Comparing surface energy and mean nearest-neighbour distance across films with (010) faces

Below, the table shows the surface energy and mean nearest-neighbour distance of 14 films with (010) faces, as we calculate them with PET-OMat-S in UPET.

| crystal | crystal structure | film | surface energy (J/m²) | mean nearest-neighbour distance (Å) |
|---|---|---|---|---|
| MgZnCd2Te4(010) | Cm | 11.5 Å | 0.222 | 2.736 |
| TiAl(010) | C2/m | 13.2 Å | 1.845 | 2.695 |
| ZnInAgTe3(010) | Cm | 6.7 Å | 0.231 | 2.690 |
| WMo(010) | Imma | 8.9 Å | 3.004 | 2.668 |
| AlGaSbAs(010) | Cm | 8.4 Å | 0.471 | 2.519 |
| MnFe2(010) | Cmmm | 8.0 Å | 2.455 | 2.409 |
| NiIrGe2(010) | P2_1/m | 5.4 Å | 1.425 | 2.401 |
| NiSi(010) | Pmmn | 11.5 Å | 1.647 | 2.324 |
| CoCuSi2(010) | Pmn2_1 | 5.2 Å | 1.660 | 2.320 |
| Ti2CrN3(010) | Immm | 4.2 Å | 0.955 | 2.027 |
| MgCu2O3(010) | Pmmn | 4.8 Å | 1.355 | 2.025 |
| YTaO4(010) | P2/c | 5.4 Å | 0.542 | 1.954 |
| FeNiB2(010) | P2_1/m | 9.1 Å | 2.807 | 1.930 |
| CdGeN2(010) | Pna2_1 | 6.9 Å | 1.301 | 1.924 |

For this set of crystals, knowing the surface energy tells us little about the mean nearest-neighbour distance.